Table of crystals that contain tellurium with band gap and density

The table holds 9 crystals that contain tellurium. It lists their band gap and density. VASP was used to compute these with r2SCAN. The mean atomic mass is a property of the formula. The calculations do not produce it.

```
crystal       structure  band gap (eV)  mean atomic mass (u)  density (g/cm³)
CoPd3Te2S2         P3m1           0.00                 87.19             7.99
Cd2Sn2TeSe2S       Pmm2           0.00                 97.48             6.27
In2TeS             R-3m           0.00                 97.32             6.17
Sb2TeS2          I4/mmm           0.00                 87.05             5.63
ZnIn2Te4          I-42m           1.07                115.06             5.54
K2AlInTe4         I-42m           1.69                 91.30             4.45
NaCuTe2H2          Pccm           1.53                 57.29             3.88
Li2Ga2TeS3           C2           3.03                 47.14             3.53
K4PbTeC             R3m           1.23                 71.89             2.78
```

Crystals with a higher density mostly have a smaller band gap. This is a tendency, not a strict rule. K2AlInTe4 and K4PbTeC go against this tendency. K2AlInTe4 has the higher density, 4.45 g/cm³ against 2.78 g/cm³. Yet its band gap is larger, 1.69 eV against 1.23 eV.